For 19 crystals of space group Cm, the band gaps were computed with PBE+D4, using CP2K. The results are given in the table. All structures used here were first relaxed with PBE. No calculation was needed for the mean atomic mass, since it follows from the formula.

| crystal | mean atomic mass (u) | band gap (eV) |
|---|---|---|
| ZnCdHg2S4 | 88.4 | 0.29 |
| GaIn2As3 | 87.4 | 0.00 |
| In6SbAsP4 | 84.1 | 0.00 |
| AlGa4Sb3AsP | 77.7 | 0.18 |
| Ga4Sb4As3P5 | 71.6 | 0.00 |
| Ga4In4As3P5 | 69.9 | 0.21 |
| Al2Ga5InAs8 | 69.8 | 0.16 |
| Al2GaAs3 | 58.1 | 1.06 |
| Cs2Na2Sb2O5 | 57.8 | 2.70 |
| AlGa3AsP3 | 50.5 | 1.43 |
| Al4Ga4As3P5 | 47.9 | 1.31 |
| Al4InAs2P3 | 46.6 | 1.31 |
| Ga3InO6 | 42.0 | 1.58 |
| MgZn2CdO4 | 41.4 | 0.75 |
| Al6SbAsP4 | 40.2 | 0.70 |
| Al3GaIn2N6 | 38.7 | 1.53 |
| AlGa2InO6 | 37.7 | 1.64 |
| Al2InN3 | 35.1 | 1.72 |
| Al2GaInO6 | 33.5 | 2.49 |

- If we separate out the 5 crystals that contain oxygen, their mean band gap comes to 1.83 eV, against 0.71 eV for the rest.
- The band gap and the mean atomic mass tend to move in opposite directions here: a larger band gap usually comes with a lower mean atomic mass.
- Compare Cs2Na2Sb2O5 with Al6SbAsP4. Although Cs2Na2Sb2O5 has the larger band gap (2.70 eV versus 0.70 eV), its mean atomic mass of 57.8 u is higher than the 40.2 u of Al6SbAsP4.